# Computed maximum gap near the Fermi level and maximum atomic spin moment for point defects in crystals that contain oxygen

For 7 point defects in crystals that contain oxygen, the maximum gap near the Fermi level and maximum atomic spin moment were calculated with PBE using VASP 6.6.1, and the results are given in the table. The geometries used here had been obtained beforehand by relaxation with PBEsol.

| crystal | crystal structure | defect | max. gap near the Fermi level (eV) | max. spin moment of an atom (μB) |
|---|---|---|---|---|
| Al2O3 | R-3 | Al vacancy (site 3 of 3), cell of 39 atoms | 5.47 | 0.4 |
| LuScSi2O7 | C2 | H interstitial, cell of 34 atoms | 5.01 | 0.3 |
| La2O3 | P-3m1 | La vacancy, cell of 29 atoms | 3.98 | 0.2 |
| LaAlO3 | I4/mcm | Pb-doped, cell of 40 atoms | 2.50 | 0.3 |
| Ca4Al6O13 | I-43m | 7.69% N | 2.19 | 0.5 |
| Na3BiO4 | Cmmm | 12.5% N, −0.8% biaxial strain in the (001) plane | 1.45 | 0.5 |
| GeO2 | rutile | 12.5% Fe | 0.57 | 1.6 |

Crystals with a larger maximum atomic spin moment tend to have a smaller maximum gap near the Fermi level. An exception to this tendency is provided by the Al vacancy in Al2O3 and the La vacancy in La2O3: the Al vacancy in Al2O3 has the larger maximum atomic spin moment of the two (0.4 μB against 0.2 μB), yet its maximum gap near the Fermi level (5.47 eV) is larger than that of the La vacancy in La2O3 (3.98 eV). The largest maximum gap near the Fermi level in the table is found for the Al vacancy in Al2O3 (5.47 eV), and the smallest maximum gap near the Fermi level for GeO2 with 12.5% Fe (0.57 eV).